### Band gaps of crystals that contain oxygen

Here are 6 crystals that contain oxygen with their band gaps. The values come from vdW-DF calculations run in SIESTA 5.4.2. The crystal structures were relaxed with r2SCAN beforehand. The mean atomic mass is simply taken from each formula and isn't part of the calculated results.

| crystal | structure | mean atomic mass (u) | band gap (eV) |
|---|---|---|---|
| NbAlO4 | P2/c | 31 | 3.24 |
| Ba3HfTi2O9 | P4mm | 55 | 1.84 |
| Mg4Bi2O | I4/mmm | 76 | 0.00 |
| ZrO2 | P2_1/c | 41 | 3.67 |
| Lu3NbO7 | Pnma | 66 | 2.85 |
| GeSnO4 | Cmmm | 43 | 0.95 |

Of all the crystals here, Mg4Bi2O has the smallest band gap, 0.00 eV, and ZrO2 the largest, 3.67 eV. On the whole, band gap goes down as mean atomic mass goes up: where the mean atomic mass is higher, the band gap tends to be smaller. This does not hold for Lu3NbO7 and GeSnO4, though: the mean atomic mass of Lu3NbO7 is higher (66 u compared with 43 u), yet its band gap is larger than that of GeSnO4 (2.85 eV compared with 0.95 eV).